Below are the band gap on the k-point mesh and formation energy of 13 crystals of four elements. These were computed, not measured. We used PBE+U as run in VASP. Gaps under 0.1 eV are given as zero.

<table>
<tr><th>crystal</th><th>structure</th><th>gap on the k-point mesh (eV)</th><th>formation energy (eV/atom)</th></tr>
<tr><td>Li2VOF5</td><td>P3_1</td><td>2.90</td><td>−2.96</td></tr>
<tr><td>CsNaVO3</td><td>Cmcm</td><td>2.29</td><td>−2.26</td></tr>
<tr><td>MnCdSi2O6</td><td>C2/c</td><td>2.21</td><td>−2.64</td></tr>
<tr><td>SrCr2Bi2O7</td><td>C2</td><td>1.90</td><td>−2.02</td></tr>
<tr><td>MgVCrO4</td><td>C2/c</td><td>1.86</td><td>−2.68</td></tr>
<tr><td>Ca4Cr6MoO16</td><td>Fmm2</td><td>1.41</td><td>−2.38</td></tr>
<tr><td>LiCoGe2O6</td><td>C2/c</td><td>1.38</td><td>−1.92</td></tr>
<tr><td>SrCr2SiO6</td><td>Cc</td><td>1.29</td><td>−2.73</td></tr>
<tr><td>KNaMnO3</td><td>Cmcm</td><td>1.16</td><td>−1.85</td></tr>
<tr><td>Li4Ni3TeO8</td><td>R-3m</td><td>0.98</td><td>−1.75</td></tr>
<tr><td>Ni2AsP2O10</td><td>P2_1/m</td><td>0.14</td><td>−1.96</td></tr>
<tr><td>EuTmCo12As7</td><td>P-6</td><td>0.00</td><td>−0.41</td></tr>
<tr><td>Li4Pr2EuSi4</td><td>Immm</td><td>0.00</td><td>−0.46</td></tr>
</table>

- The 3 crystals that contain vanadium had a mean band gap on the k-point mesh of 2.35 eV. The others averaged 1.05 eV.
- Band gap on the k-point mesh and formation energy tended to move in opposite directions. A larger band gap on the k-point mesh usually came with a lower formation energy.
- The tendency failed for CsNaVO3 and SrCr2SiO6. CsNaVO3 had a larger band gap on the k-point mesh (2.29 eV against 1.29 eV). But its formation energy of −2.26 eV/atom was higher than the −2.73 eV/atom of SrCr2SiO6.